Calculated lattice parameter a, density and formation energy for crystals of space group Pm that contain carbon

Using GPAW 26.7.0 and r2SCAN, the lattice parameter a, density and formation energy were calculated for 20 crystals of space group Pm that contain carbon. The results are tabulated below.

```
crystal       a (Å)  density (g/cm³)  formation energy (eV/atom)
Ge5Sn2C5      7.315             5.79                      0.7053
SiGe5SnC5     6.133             5.61                      0.6927
Si5Ge3C4      4.873             4.12                      0.5835
Si11C5        6.378             2.67                      0.5453
Si8Ge5C3      5.983             3.74                      0.4875
Si2Ge5C5      5.859             5.01                      0.4725
Si3SnPbC3     5.757             5.95                      0.4356
Si8Ge3C5      6.543             3.86                      0.4198
Si2Ge3Pb2C    5.705             6.39                      0.3901
Si6GeSn2PbC6  5.968             5.25                      0.3735
Si2Ge3SnPbC   6.538             5.59                      0.3126
Si3GeSnC3     5.926             4.60                      0.2868
Si8GeSnC6     6.805             3.95                      0.1968
Si4GeC3       6.652             3.67                      0.0861
NbWCN         5.283            10.90                     -0.4117
Ta2WMoCN      4.754            14.25                     -0.4825
HfTa2NbV2C4   5.399            10.61                     -0.6589
TiTaNbC3      5.424             9.12                     -0.8652
Ta2NbCN2      5.203            11.75                     -1.0325
Hf2CN         5.624            13.13                     -1.5809
```

- Of all entries, Ge5Sn2C5 shows the largest lattice parameter a (7.315 Å). At the other end stands Ta2WMoCN, with 4.754 Å.
- The densities and lattice parameters a broadly run against each other: where the density is higher, the lattice parameter a is mostly smaller.
- One departure concerns Ge5Sn2C5 and Si8Ge5C3. The density is 5.79 g/cm³ for Ge5Sn2C5 and 3.74 g/cm³ for Si8Ge5C3, while the lattice parameter a is 7.315 Å and 5.983 Å respectively, so the lattice parameter a of Ge5Sn2C5 is larger despite the higher density.
- A further exception is Si3SnPbC3 compared with Si5Ge3C4: the density of Si3SnPbC3 is higher (5.95 g/cm³ against 4.12 g/cm³), yet its lattice parameter a is larger (5.757 Å against 4.873 Å).
- Of the crystals in the table, 4 contain tantalum. Their mean lattice parameter a is 5.195 Å, while that of the rest is 6.084 Å.